Calculated change in volume per atom, density of states near the Fermi level and distance to the site's neighbours of point defects in crystals that contain oxygen

This table holds calculated change in volume per atom, density of states near the Fermi level and distance to the site's neighbours for 14 point defects in crystals that contain oxygen. The method is PBEsol, and the program is the unnamed code.

```
crystal,crystal structure,defect,change in volume (%),DOS within 0.4 eV of the Fermi level (states/eV per atom),mean distance to neighbours (Å)
NaNiO2,C2/m,25% N,-1.773,0.3,1.9103
RuO2,P4_2/mnm,"Mo-doped, cell of 24 atoms",1.282,0.7,1.9474
NbO,Pm-3m,"C-doped, cell of 24 atoms",0.801,0.3,2.0692
Al2NiO4,spinel,"Zn-doped, cell of 56 atoms",0.581,0.4,2.0726
Re3MoO12,P4/mmm,"F-doped, cell of 32 atoms",0.477,0.2,1.9763
Hf6O,P-31c,12.5% C,0.314,0.6,2.2396
Ba2RuSnO6,P4/mmm,"Cr-doped, cell of 40 atoms",-2.152,0.4,1.9534
KLaRuO4,I4mm,"12.5% N, +3% biaxial strain in the (001) plane",0.010,0.8,1.8411
Ti2O,CdI2 type,5.56% N,0.110,0.4,2.0731
RuWO5,Amm2,"10% N, +0.75% biaxial strain in the (100) plane",-0.575,0.3,1.8449
CdO,rock salt,3.7% As,2.541,0.1,2.5565
BaTa3O6,R3m,11.1% Hf,0.638,0.4,2.1742
IrO2,rutile,"Zn-doped, cell of 24 atoms",0.105,0.5,2.0212
TaNb2WO8,Cmm2,25% Sb,3.256,0.4,2.2710
```

By and large, the crystals with the larger change in volume per atom are also those with the larger distance to the site's neighbours. Against this tendency, the change in volume per atom of Mo-doped RuO2 exceeds that of Ti2O with 5.56% N (1.282 % against 0.110 %), while its distance to the site's neighbours is smaller: 1.9474 Å against 2.0731 Å. Change in volume per atom ranges from −2.152 % for Cr-doped Ba2RuSnO6 to 3.256 % for TaNb2WO8 with 25% Sb.